For 9 crystals of four elements we calculated band gap, effective hole mass and effective electron mass with r2SCAN+rVV10, using the unnamed plane-wave code, and collected the results in the table. The geometries were taken from an earlier relaxation with PBE.

\begin{tabular}{lrrrr}
\hline
crystal & structure & band gap (eV) & hole mass (mₑ) & electron mass (mₑ) \\
\hline
LaLuAl2O6 & I-42m & 4.3 & 1.142 & 0.705 \\
ZnSnBi2O6 & Cm & 2.2 & 1.139 & 0.572 \\
ZrTiN2O & Cc & 2.0 & 1.785 & 1.338 \\
BaSrAg4O4 & C2 & 1.8 & 0.802 & 0.980 \\
Al2Ga3In3N8 & Cm & 1.1 & 0.444 & 0.138 \\
Zn4Cd3HgSe8 & R3m & 0.8 & 0.205 & 0.080 \\
SrCdAg4O4 & C2 & 0.8 & 1.476 & 0.512 \\
Ga3In3B2N8 & Cm & 0.4 & 0.344 & 0.145 \\
Zn4CdHg3Se8 & R3m & 0.3 & 0.105 & 0.041 \\
\hline
\end{tabular}

- No crystal here exceeds the effective hole mass of ZrTiN2O, which is 1.785 mₑ, and none falls below that of Zn4CdHg3Se8, which is 0.105 mₑ.
- Crystals with a larger effective electron mass mostly have a larger effective hole mass as well.
- The tendency does not hold for BaSrAg4O4 and SrCdAg4O4. The effective electron mass of BaSrAg4O4 is larger, at 0.980 mₑ against 0.512 mₑ, but its effective hole mass is smaller: 0.802 mₑ against 1.476 mₑ.
- The 5 crystals that contain oxygen have a mean effective hole mass of 1.269 mₑ. The others average 0.274 mₑ.